## Calculated lattice parameter a and elastic constant C44 of crystals of space group P4/nmm

This table collects 8 crystals of space group P4/nmm together with their lattice parameter a and elastic constant C44. The values come from calculations with PBE, run in CP2K 2026.2.

```
crystal	a (Å)	C44 (GPa)
NaSnSb	5.537	1
WSiAs	3.488	95
ZrSiSe	3.639	75
CdPtPb	4.737	12
LaAgBiSb	4.560	31
WO3	5.324	57
LaHS	4.058	43
ZrSeO	3.699	86
```

The highest elastic constant C44 belongs to WSiAs (95 GPa), and the lowest to NaSnSb (1 GPa). There is a tendency here: a higher elastic constant C44 usually goes along with a smaller lattice parameter a. Here is one case that does not fit: the elastic constant C44 is 57 GPa for WO3 and 31 GPa for LaAgBiSb, while the lattice parameter a is 5.324 Å for WO3 and 4.560 Å for LaAgBiSb, so WO3 has the larger lattice parameter a of the two.